# Calculated work function and surface energy for films with (010) faces that contain antimony

The work function and surface energy of 13 films with (010) faces that contain antimony were computed in VASP at the PBE level and are listed here.

\begin{tabular}{lrrrr}
\hline
crystal & crystal structure & film & work function (eV) & surface energy (J/m²) \\
\hline
TaNbSb2(010) & Imm2 & 5.6 Å & 4.175 & 1.54 \\
Al2Ni3Sb2(010) & Cm & 9.8 Å & 4.603 & 1.13 \\
SrZrGaSb(010) & Amm2 & 4.2 Å & 3.837 & 1.06 \\
In2Ni3Sb2(010) & Cm & 4.1 Å & 4.238 & 0.87 \\
YbBiSb(010) & Amm2 & 6.9 Å & 3.841 & 0.69 \\
CaSb2(010) & P2\_1/m & 6.4 Å & 3.978 & 0.65 \\
BaPd2BiSb(010) & Pmm2 & 17.1 Å & 3.731 & 0.56 \\
Na4VSbAs4(010) & I222 & 10.5 Å & 3.716 & 0.49 \\
Sb2Te2Se(010) & Pm & 6.3 Å & 4.361 & 0.34 \\
KSb(010) & P2\_1/c & 14.2 Å & 3.136 & 0.33 \\
BiSbTe2Se(010) & Cm & 6.4 Å & 4.511 & 0.28 \\
InAlSb2(010) & Cm & 11.5 Å & 4.282 & 0.25 \\
Ge2Sb2Te5(010) & Cm & 9.2 Å & 4.680 & 0.18 \\
\hline
\end{tabular}

The largest work function in the table belongs to Ge2Sb2Te5(010), at 4.680 eV, and the smallest to KSb(010), at 3.136 eV. Sorting by the surface energy leaves the work function without a clear pattern. The 3 crystals that contain tellurium have a mean work function of 4.517 eV, the others one of 3.954 eV.